Calculated distance to the site's neighbours and change in volume per atom of 9 point defects in crystals that contain gallium (PET-OMat-S+D3(BJ), UPET 0.3.1).

```
crystal      crystal structure                      defect  mean distance to neighbours (Å)  change in volume (%)
GaAgSe2                  I-42d                      25% Pb                           2.7901                 5.657
AlGa4In3Se8               P3m1                      25% Hg                           2.6993                 1.211
Al2GaAs2P                I-4m2                      10% Se                           2.5339                 0.240
Ga3InTe2Se2               P3m1  As-doped, cell of 32 atoms                           2.4861                -0.711
Ga4TeSe3                  P3m1   S-doped, cell of 48 atoms                           2.3946                -0.494
GaInS2                  P6_3mc  Zn-doped, cell of 32 atoms                           2.3728                -1.768
AlGaSbAs                  P3m1                       25% O                           2.2968                -3.742
GaIn3N4                   P3m1                       25% C                           2.1972                 1.462
InGaZnO4                   R3m  Hg-doped, cell of 28 atoms                           2.1670                 3.541
```

Across the table, change in volume per atom and distance to the site's neighbours vary without a clear relation. Mean distance to the site's neighbours: 2.5925 Å for the 4 crystals that contain selenium, 2.3135 Å for the rest. The distance to the site's neighbours ranges from 2.1670 Å for Hg-doped InGaZnO4 to 2.7901 Å for GaAgSe2 with 25% Pb.